Maximum zone-centre phonon frequency without LO shift, Young's modulus and minimum optical phonon frequency for a set of crystals of space group P2_1/c

Calculations with SevenNet-0+D3(BJ), carried out in SevenNet, yielded the maximum zone-centre phonon frequency without LO shift, Young's modulus and minimum optical phonon frequency of the 10 crystals of space group P2_1/c shown in the table.

```
crystal    max. phonon at Γ, no LO shift (cm⁻¹)  Young's modulus (GPa)  min. optical phonon at Γ (cm⁻¹)
YScAl2O6                                 819.69                    175                            -63.6
ScAl2InO6                                780.52                    173                            -58.9
C5Br4                                   1482.09                     10                             19.4
SrLa2ZrO6                                641.05                    117                             70.8
LuScAl2O6                                803.07                    183                            -80.3
P2Se3                                    343.78                     18                             15.3
ZnSnN2                                   637.33                    130                             72.2
LaScAl2O6                                844.14                    151                            -59.8
Sc2ZnSiO6                                730.82                    190                            107.6
MgNb2O6                                  848.12                    153                             73.1
```

No consistent connection is found here between maximum zone-centre phonon frequency without LO shift and minimum optical phonon frequency. Although the maximum zone-centre phonon frequency without LO shift is almost equal for LaScAl2O6 (844.14 cm⁻¹) and MgNb2O6 (848.12 cm⁻¹), the minimum optical phonon frequency differs markedly, being -59.8 cm⁻¹ and 73.1 cm⁻¹ respectively. Imaginary phonon frequencies are listed in the table as negative values. Their presence shows that the structure is not stable in the given form.